For 12 films with (110) faces, the minimum direct gap and ionisation energy were calculated with WC in GPAW, and the results are collected in the following table. The geometries had been obtained in advance by relaxation with PBE.

```json
[
  {"crystal": "CdSe(110)", "crystal structure": "zinc blende", "film": "6.6 Å", "minimum direct gap (eV)": 1.479, "ionisation energy (eV)": 5.690},
  {"crystal": "K2BrCl(110)", "crystal structure": "P4/mmm", "film": "13.1 Å", "minimum direct gap (eV)": 4.601, "ionisation energy (eV)": 6.116},
  {"crystal": "GaAs(110)", "crystal structure": "zinc blende", "film": "12.2 Å", "minimum direct gap (eV)": 0.878, "ionisation energy (eV)": 4.864},
  {"crystal": "ZnTe(110)", "crystal structure": "zinc blende", "film": "8.7 Å", "minimum direct gap (eV)": 1.758, "ionisation energy (eV)": 5.255},
  {"crystal": "SnS2(110)", "crystal structure": "Fd-3m", "film": "5.3 Å", "minimum direct gap (eV)": 1.185, "ionisation energy (eV)": 5.955},
  {"crystal": "CaSO4(110)", "crystal structure": "F-43m", "film": "9.1 Å", "minimum direct gap (eV)": 4.204, "ionisation energy (eV)": 6.637},
  {"crystal": "ZrHfO4(110)", "crystal structure": "I4_1/a", "film": "7.2 Å", "minimum direct gap (eV)": 3.631, "ionisation energy (eV)": 5.993},
  {"crystal": "GaN(110)", "crystal structure": "zinc blende", "film": "6.4 Å", "minimum direct gap (eV)": 1.758, "ionisation energy (eV)": 5.856},
  {"crystal": "Ga3B2N5(110)", "crystal structure": "–", "film": "8 Å, B at the surface", "minimum direct gap (eV)": 1.393, "ionisation energy (eV)": 6.079},
  {"crystal": "ZnSe2(110)", "crystal structure": "Pa-3", "film": "4.5 Å", "minimum direct gap (eV)": 1.162, "ionisation energy (eV)": 5.211},
  {"crystal": "GaP(110)", "crystal structure": "zinc blende", "film": "9.7 Å", "minimum direct gap (eV)": 1.642, "ionisation energy (eV)": 5.327},
  {"crystal": "BP(110)", "crystal structure": "zinc blende", "film": "11.3 Å", "minimum direct gap (eV)": 1.074, "ionisation energy (eV)": 5.391}
]
```

A tendency is seen for the ionisation energy to increase with the minimum direct gap: crystals with a larger minimum direct gap mostly show a higher ionisation energy. An exception is provided by ZnTe(110) and SnS2(110). The minimum direct gap is larger for ZnTe(110), at 1.758 eV compared with 1.185 eV, yet the ionisation energy of ZnTe(110) is lower, at 5.255 eV compared with 5.955 eV. The ionisation energy ranges from 4.864 eV for GaAs(110) to 6.637 eV for CaSO4(110).